Here we look at 10 crystals that contain molybdenum. Their density of states near the Fermi level and Fermi velocity, as listed below, are results of calculations with PBE, performed in ABINIT 10.8.3. The crystal structures used here had previously been relaxed with PBEsol. We should point out that the mean atomic mass is simply obtained from the formula and was not calculated.

| crystal | structure | mean atomic mass (u) | DOS within 0.2 eV of the Fermi level (states/eV per atom) | mean Fermi velocity (×10⁵ m/s) |
|---|---|---|---|---|
| NbWMo | I4mm | 124.2 | 0.420 | 8.20 |
| TaNbMo2 | Heusler | 116.4 | 0.613 | 7.65 |
| TaMo3 | P4/mmm | 117.2 | 0.492 | 6.90 |
| ZrMoN | P3m1 | 67.1 | 0.317 | 5.63 |
| RuMo | R-3m | 98.5 | 1.031 | 5.45 |
| RuMo | WC type | 98.5 | 0.905 | 5.02 |
| Al2Mo | CdI2 type | 50.0 | 0.565 | 4.29 |
| HfMoSi | P3m1 | 100.8 | 0.521 | 4.11 |
| NbMoN2 | P-6m2 | 54.2 | 0.450 | 3.99 |
| TaMoC2 | Imm2 | 75.2 | 0.587 | 3.33 |

Knowing the density of states near the Fermi level of a crystal in this table does not allow a reliable guess at its Fermi velocity. The density of states near the Fermi level ranges from 0.317 states/eV per atom for ZrMoN to 1.031 states/eV per atom for RuMo (R-3m).